**Calculated values of elastic constant C33 and maximum zone-centre phonon frequency without LO shift for crystals that contain silicon**

For 9 crystals that contain silicon, the following table gives the elastic constant C33 and maximum zone-centre phonon frequency without LO shift. These values come from calculations with PET-OMat-S, carried out in UPET. The mean atomic mass requires no calculation of the crystal at all, since it follows from the formula.

```
crystal            C33 (GPa)  mean atomic mass (u)  max. phonon at Γ, no LO shift (cm⁻¹)
Si5Ge2C3 (I-4m2)       182.4                 32.17                                 691.1
Ti2SiCN2 (P3m1)        534.0                 27.31                                 748.5
Ni6SiTe2 (I4mm)        156.0                 70.60                                 314.3
CoNi3Si2 (P-3m1)       340.8                 48.53                                 396.7
Co4NiSi10 (I4/m)       224.4                 38.35                                 385.7
Si5SnPbC5 (P3)         321.0                 43.87                                 741.0
TlIr2Si2 (P-3m1)       217.7                129.00                                 386.7
PrNi2Si3 (P6/mmm)      269.9                 57.09                                 390.4
CoNiSiSn (P4mm)        149.8                 66.11                                 324.8
```

On the whole, the maximum zone-centre phonon frequency without LO shift and the elastic constant C33 rise together: where the maximum zone-centre phonon frequency without LO shift is higher, the elastic constant C33 is mostly higher too, with some exceptions. Compare Si5Ge2C3 with Co4NiSi10: Si5Ge2C3 has the higher maximum zone-centre phonon frequency without LO shift, 691.1 cm⁻¹ against 385.7 cm⁻¹, while its elastic constant C33 of 182.4 GPa is lower than the 224.4 GPa of Co4NiSi10. The 3 crystals that contain carbon have a mean elastic constant C33 of 345.8 GPa, compared with 226.4 GPa for the remaining ones.